Computed electron affinity, ionisation energy and band gap of selected sheets that contain chlorine

The following electron affinity, ionisation energy and band gap of 17 sheets that contain chlorine come from calculations I ran in CP2K with LDA.

```
crystal	form	electron affinity (eV)	ionisation energy (eV)	band gap (eV)
MgCl2	single layer	2.96	8.85	5.90
InCl3	single layer	4.39	8.25	3.86
MgCdCl4	2 layers	4.20	8.20	4.00
Mg2ZnCl6	2 layers	3.39	8.20	4.81
MgZnCl4	single layer	3.40	8.13	4.74
CdCl2	3 layers	4.67	8.05	3.37
AlClO	single layer	1.78	7.90	6.12
BiClO	2 layers	5.33	7.74	2.41
ZnHgCl4	single layer	4.85	7.45	2.60
ZnCdBr2Cl2	single layer	3.88	7.39	3.50
BiSbCl6	single layer	4.64	7.36	2.72
CdBiClO2	single layer	3.87	6.97	3.10
ZrNCl	2 layers	5.05	6.84	1.79
CrCl3	single layer	4.79	6.48	1.69
TiPbI3Cl3	single layer	5.22	6.44	1.22
Bi2PICl2	single layer	4.18	5.24	1.07
ZrCl2	single layer	4.10	4.64	0.54
```

AlClO has the largest band gap in the table, at 6.12 eV, and ZrCl2 the smallest, at 0.54 eV. Where the band gap is larger, the ionisation energy tends to be higher too.

The tendency does not hold for AlClO and InCl3. Although AlClO has the larger band gap, 6.12 eV compared with 3.86 eV, its ionisation energy of 7.90 eV is lower than the 8.25 eV of InCl3. Taking only the 4 crystals that contain magnesium, the mean band gap is 4.86 eV, compared with 2.61 eV for all other entries.